This table gives 8 point defects in crystals that contain bismuth with their distance to the site's neighbours and change in volume per atom, calculated in GPAW with PBE.

| crystal | crystal structure | defect | mean distance to neighbours (Å) | change in volume (%) |
|---|---|---|---|---|
| LaScAlBiO6 | R3 | Sn-doped, cell of 40 atoms | 2.077 | 2.94 |
| LuYBiAs | R3m | 25% S | 2.988 | −4.15 |
| In7Au4Bi | Amm2 | 14.3% Sn | 2.914 | 0.49 |
| Ga2InBiAs2 | P3m1 | Sn-doped, cell of 24 atoms | 2.755 | −1.50 |
| LuBi | rock salt | 25% Hf | 3.076 | −3.72 |
| LuPtBi | half-Heusler | 25% Ni | 2.822 | −2.59 |
| PtBi | NiAs type | 25% Sn | 2.855 | −2.69 |
| PtBi2 | P31m | Sb-doped, cell of 27 atoms | 2.662 | −0.65 |

A larger change in volume per atom generally goes with a smaller distance to the site's neighbours here, though not in every case. One exception: the change in volume per atom of In7Au4Bi with 14.3% Sn is larger than that of Sn-doped Ga2InBiAs2, 0.49 % against −1.50 %, yet its distance to the site's neighbours, 2.914 Å, is larger than 2.755 Å. The 3 crystals that contain lutetium have a mean change in volume per atom of −3.49 %, the rest −0.28 %. Sn-doped LaScAlBiO6 has the largest change in volume per atom at 2.94 %. LuYBiAs with 25% S has the smallest change in volume per atom at −4.15 %.